Table of volume per atom and maximum atomic spin moment for crystals of space group P2_1/c

Listed below are the calculated volume per atom and maximum atomic spin moment of 12 crystals of space group P2_1/c. The calculations were done with PBE+U in VASP 6.6.1. The column with the mean atomic mass contains no calculated values. These follow from the formula of each crystal.

```
crystal      mean atomic mass (u)  volume per atom (Å³)  max. spin moment of an atom (μB)
MnZn2Bi2O8                     56                  14.4                               3.2
Na3FeO3                        25                  14.1                               4.1
Li3MnB2O6                      16                   9.5                               3.9
Mn3FeF10                       29                  13.9                               4.7
CoTeO3F                        42                  13.3                               3.1
FeCuF3                         35                  13.1                               3.8
Cs4Rb2Cr2O7                    61                  23.4                               1.9
Cr2FeGe2O8                     33                  11.7                               3.7
Ca2VOsO6                       42                  11.7                               1.9
Co2NiP2O8                      28                  11.3                               2.8
Sr2ScVO6                       37                  12.6                               0.0
Na2LiFeF6                      22                  11.8                               4.4
```

Looking down the table, one sees that the maximum atomic spin moment mostly runs opposite to the mean atomic mass: crystals with a higher mean atomic mass usually have a smaller maximum atomic spin moment. MnZn2Bi2O8 is an exception to this trend: its mean atomic mass is higher than that of Sr2ScVO6 (56 u against 37 u), yet its maximum atomic spin moment is larger (3.2 μB against 0.0 μB). The mean maximum atomic spin moment is 4.1 μB for the 5 crystals that contain iron and 2.4 μB for all other entries. The maximum atomic spin moment is largest for Mn3FeF10 (4.7 μB) and smallest for Sr2ScVO6 (0.0 μB).